12 crystals of space group Pmmm with their formation energy and mean nearest-neighbour distance, calculated with PBE in CP2K. Mean atomic mass comes from the formula alone.

```
crystal,mean atomic mass (u),formation energy (eV/atom),mean nearest-neighbour distance (Å)
HfSiGe2O8,39.99,-2.15,1.9003
SiGe2PbO8,42.38,-1.35,1.9116
HfSiGeSnO8,43.83,-2.09,1.9512
BaSrZrTiO6,46.00,-3.17,2.1906
BaSrHfSnO6,61.81,-2.75,2.2470
LiInS2,46.47,-0.59,2.5625
Ta4Si3Ge,110.09,-0.19,2.5929
ZrTi2VSi2Ge2,54.92,-0.42,2.6052
HfNbSi2,81.89,-0.40,2.6601
Zr2HfTaSi4,81.78,-0.45,2.6812
ZnAl6Pd,41.71,-0.20,2.7451
Nb3Al5,51.70,-0.32,2.7705
```

Mean nearest-neighbour distance is largest for Nb3Al5 (2.7705 Å) and smallest for HfSiGe2O8 (1.9003 Å). Crystals with a higher formation energy mostly have a larger mean nearest-neighbour distance. For SiGe2PbO8 the formation energy is higher than for BaSrHfSnO6 (−1.35 eV/atom, −2.75 eV/atom), but the mean nearest-neighbour distance is smaller (1.9116 Å, 2.2470 Å).